A comparison of elastic constant C33, elastic constant C13 and density among crystals of space group R-3m

The entries of the following table give the elastic constant C33, elastic constant C13 and density of 15 crystals of space group R-3m, as computed with PBEsol in the unnamed code.

| crystal | C33 (GPa) | C13 (GPa) | density (g/cm³) |
|---|---|---|---|
| Li5Zr2 | 51.1 | 14 | 2.7 |
| KCrS2 | 103.5 | 35 | 3.3 |
| Cs4GeSnCl12 | 20.6 | 6 | 3.5 |
| KInSe2 | 64.3 | 23 | 4.8 |
| ScTiN2 | 504.3 | 135 | 5.0 |
| Sc3GaN4 | 433.3 | 101 | 5.1 |
| CsCd4P3 | 66.5 | 24 | 5.5 |
| Si5PbN8 | 524.8 | 101 | 5.8 |
| ScNbC2 | 435.7 | 132 | 5.9 |
| ScZrN2 | 446.8 | 133 | 6.0 |
| SnN3 | 190.9 | 43 | 6.1 |
| Ti3Mo2 | 269.5 | 110 | 7.1 |
| NiO | 287.1 | 186 | 7.1 |
| HfNbB2 | 329.3 | 153 | 9.5 |
| Hf2Ta3C5 | 559.0 | 180 | 14.0 |

- At 14.0 g/cm³, the density of Hf2Ta3C5 is highest among these crystals, and at 2.7 g/cm³, that of Li5Zr2 is lowest.
- On the whole, the elastic constant C13 follows the density, with crystals of higher density mostly showing a higher elastic constant C13.
- The trend does not hold for every pair. For SnN3 the density is 6.1 g/cm³, higher than the 5.0 g/cm³ of ScTiN2, but the elastic constant C13 of SnN3 is 43 GPa, which is lower than the 135 GPa found for ScTiN2.